**Calculated net spin moments per atom of crystals of space group F-43m**

The table lists the net spin moments per atom of 7 crystals of space group F-43m, calculated with PBEsol in GPAW. Mean atomic mass is derived from composition and is not a calculated result.

```
crystal     mean atomic mass (u)  net moment per atom (μB)
Mn4FeCuO8                   33.4                      0.93
SrCaTaRuO6                  50.6                      0.09
ZrAlFe4                     56.9                      0.96
MnNiRhSi                    61.2                      1.01
MnNiRhGe                    72.3                      1.02
MnNiRhSn                    83.8                      1.05
MnNiRhPb                   105.9                      1.06
```

A larger net spin moment per atom tends to go with a higher mean atomic mass. Against this, Mn4FeCuO8 has a larger net spin moment per atom than SrCaTaRuO6 (0.93 μB against 0.09 μB) but a lower mean atomic mass (33.4 u against 50.6 u).